# Results for crystals of space group R3m: elastic constant C11, volume per atom and Young's modulus

Using UPET 0.3.1 with PET-OMAD-S, we computed elastic constant C11, volume per atom and Young's modulus for 15 crystals of space group R3m. The values follow.

```
crystal,C11 (GPa),volume per atom (Å³),Young's modulus (GPa)
Cd7SeS6,86.27,25.197,44
AlGa3Bi4,67.05,31.758,44
Al2In2Sb3P,79.71,29.261,57
Hf3CN,346.90,14.078,259
Y2Sc2GaN5,338.58,12.016,239
ZnInPS,113.06,22.594,79
Zr3HfWC5,457.98,12.002,408
Hf2Ti2C3N,466.68,10.924,422
HfVMoC2,408.35,11.777,269
Ga4InN5,295.55,12.177,217
Ga7As3N4,148.23,15.722,111
BaTiO3,252.73,12.780,139
Si9Sn5,103.96,24.801,79
TaNb2WP4,244.34,15.880,152
In4SbAs2P,86.88,28.995,61
```

Crystals whose Young's modulus is higher tend to have a higher elastic constant C11 as well. One case against the tendency is Al2In2Sb3P versus Cd7SeS6: Young's modulus 57 GPa against 44 GPa, but elastic constant C11 79.71 GPa against 86.27 GPa, so the elastic constant C11 of Al2In2Sb3P is lower.